### Results for crystals that contain fluorine: band gap and net spin moment per atom

We calculated band gap and net spin moment per atom for 6 crystals that contain fluorine. The method was HSE06 and the program was the unnamed code. The results are collected in the table below. A different method, PBEsol, was used to relax the structures first.

| crystal | band gap (eV) | net moment per atom (μB) |
|---|---|---|
| CoF2 (rutile) | 4.95 | 0.0 |
| BaSrMn2F12 (R-3m) | 5.21 | 0.4 |
| CrF3 (R-3c) | 4.61 | 0.8 |
| Mo2F5 (C2/c) | 2.68 | 1.0 |
| Cr2F5 (C2/c) | 2.45 | 1.0 |
| Fe4O3F5 (Cmcm) | 0.00 | 1.4 |

Of all the crystals here, BaSrMn2F12 has the largest band gap, with 5.21 eV. The smallest band gap is found for Fe4O3F5, with 0.00 eV. Most crystals with a larger net spin moment per atom have a smaller band gap. This is a tendency, not a strict rule. BaSrMn2F12 and CoF2 go against this tendency. BaSrMn2F12 has the larger net spin moment per atom of the two (0.4 μB and 0.0 μB), but its band gap of 5.21 eV is larger than that of CoF2, which is 4.95 eV.